### Calculated volume per atom and density of crystals that contain palladium

This table brings together 10 crystals that contain palladium and reports their volume per atom and density, which we compute with PBE in the unnamed plane-wave code. The mean atomic mass does not come from the calculations but follows directly from the formula.

| crystal | structure | volume per atom (Å³) | mean atomic mass (u) | density (g/cm³) |
|---|---|---|---|---|
| CrPdN2 | R-3m | 10.36 | 46.6 | 7.5 |
| Zr2PdSi4Ge | I-42m | 16.60 | 59.2 | 5.9 |
| HfPd | CsCl type | 18.50 | 142.5 | 12.8 |
| Pd3PtSe8 | P-3m1 | 20.88 | 95.5 | 7.6 |
| Al3Pd2Si | P4/mmm | 20.89 | 53.6 | 4.3 |
| PdRu5Si | F-43m | 22.58 | 91.4 | 6.7 |
| Na3PdB | Pmm2 | 23.72 | 37.2 | 2.6 |
| NbPdSe4 | P-3m1 | 24.86 | 85.9 | 5.7 |
| GaInPdSe2 | P4/mmm | 29.14 | 89.8 | 5.1 |
| K3Pd | P6_3/mmc | 41.99 | 55.9 | 2.2 |

The density ranges from 2.2 g/cm³ for K3Pd to 12.8 g/cm³ for HfPd. A larger volume per atom usually goes with a lower density, although the trend is not strict. Compare HfPd with CrPdN2: the volume per atom of HfPd, 18.50 Å³, exceeds that of CrPdN2, 10.36 Å³, yet the density of HfPd, 12.8 g/cm³, is higher than the 7.5 g/cm³ of CrPdN2. Heavier atoms make HfPd denser than CrPdN2, despite its larger volume per atom. Its mean atomic mass reaches 142.5 u, while that of CrPdN2 is 46.6 u.